**Table of minimum optical phonon frequency, maximum zone-centre phonon frequency without LO shift and degree of spin polarisation near the Fermi level for crystals of space group P-3m1**

The following values of minimum optical phonon frequency, maximum zone-centre phonon frequency without LO shift and degree of spin polarisation near the Fermi level were obtained from PBEsol calculations in Quantum ESPRESSO for 9 crystals of space group P-3m1.

| crystal | min. optical phonon at Γ (cm⁻¹) | max. phonon at Γ, no LO shift (cm⁻¹) | degree of spin polarisation (%) |
|---|---|---|---|
| Ni2Pd | 100.89 | 276.43 | 78 |
| Ni2Pt | 96.51 | 279.34 | 76 |
| NiPd | 69.28 | 279.10 | 76 |
| CrFeTe2 | 151.27 | 223.82 | 68 |
| MnFeTe2 | 137.66 | 205.31 | 20 |
| NiCu2Ag | 64.20 | 275.37 | 18 |
| CrPdSb2 | 123.81 | 242.56 | 8 |
| CrPtTe2 | 50.27 | 207.77 | 5 |
| ZrVN2 | 184.89 | 576.99 | 3 |

The degree of spin polarisation near the Fermi level ranges from 3 % for ZrVN2 to 78 % for Ni2Pd. In this set of crystals, the maximum zone-centre phonon frequency without LO shift does not follow the degree of spin polarisation near the Fermi level in any recognizable way. The mean degree of spin polarisation near the Fermi level is 62 % for the 4 crystals that contain nickel and 21 % for the others.